**Crystals with the Heusler structure: lattice parameter a, density and Fermi velocity**

For 9 crystals with the Heusler structure, lattice parameter a, density and Fermi velocity were calculated with PBE, using VASP 6.6.1. The results are collected below.

```
crystal	a (Å)	density (g/cm³)	mean Fermi velocity (×10⁵ m/s)
Ta2RuRe	6.376	16.6	4.4
AlIr2W	6.218	16.4	2.6
TaZn2Ru	6.170	11.7	4.9
InAg2Au	6.727	11.5	12.8
CoAg2Ru	6.274	10.1	2.8
MgRh2Sn	6.343	9.1	4.0
Zr2TiAl	6.838	5.3	2.1
LiMg2Tl	6.991	5.1	7.6
LiMg2Ge	6.740	2.8	7.8
```

In general, the density decreases as the lattice parameter a increases, though not in every case. Compare Ta2RuRe and TaZn2Ru. With 6.376 Å, the lattice parameter a of Ta2RuRe is larger than the 6.170 Å of TaZn2Ru, yet its density, 16.6 g/cm³, is higher than 11.7 g/cm³.